**Table of maximum atomic spin moment and maximum gap near the Fermi level for point defects in crystals that contain tin**

Below are calculated values of the maximum atomic spin moment and maximum gap near the Fermi level for 12 point defects in crystals that contain tin. The method is mBJ, and the program is VASP 6.6.1. Before these calculations, the structures were relaxed with PBE.

| crystal | crystal structure | defect | max. spin moment of an atom (μB) | max. gap near the Fermi level (eV) |
|---|---|---|---|---|
| CaSc2SnO6 | R3 | Zn-doped, cell of 40 atoms | 0.20 | 4.35 |
| GeSnSe4 | I-4 | In-doped, +1.5% biaxial strain in the (001) plane, cell of 30 atoms | 0.12 | 2.02 |
| ZnSnO3 | R32 | Al-doped, cell of 40 atoms | 0.15 | 2.47 |
| Hf2SiSnO8 | I-4m2 | Ga-doped, cell of 48 atoms | 0.19 | 4.74 |
| Li2CdSnS4 | Pmn2_1 | As-doped, cell of 32 atoms | 0.43 | 1.75 |
| SnO2 | P4_2/mnm | F interstitial, cell of 25 atoms | 0.43 | 1.65 |
| Mg2SiSnN4 | I-4 | Mg vacancy (site 2 of 2), cell of 31 atoms | 0.39 | 1.09 |
| Si2GeSn | Pmm2 | V-doped, −2.4% biaxial strain in the (001) plane, cell of 32 atoms | 0.99 | 0.24 |
| TiSnPb2O6 | I4mm | 8.33% F | 0.37 | 1.65 |
| LiSn2BiO6 | R3 | Pb-doped, cell of 40 atoms | 0.18 | 2.48 |
| MgCdSn2O6 | R3 | Ag-doped, cell of 40 atoms | 0.50 | 1.73 |
| SrSnO3 | cubic perovskite | Bi-doped, cell of 40 atoms | 0.21 | 1.45 |

The table shows an inverse link. A larger maximum atomic spin moment mostly comes with a smaller maximum gap near the Fermi level. The tendency fails for As-doped Li2CdSnS4 and Bi-doped SrSnO3. Of the two, As-doped Li2CdSnS4 has the larger maximum atomic spin moment, with 0.43 μB against 0.21 μB. But the maximum gap near the Fermi level of As-doped Li2CdSnS4 is larger: 1.75 eV against 1.45 eV.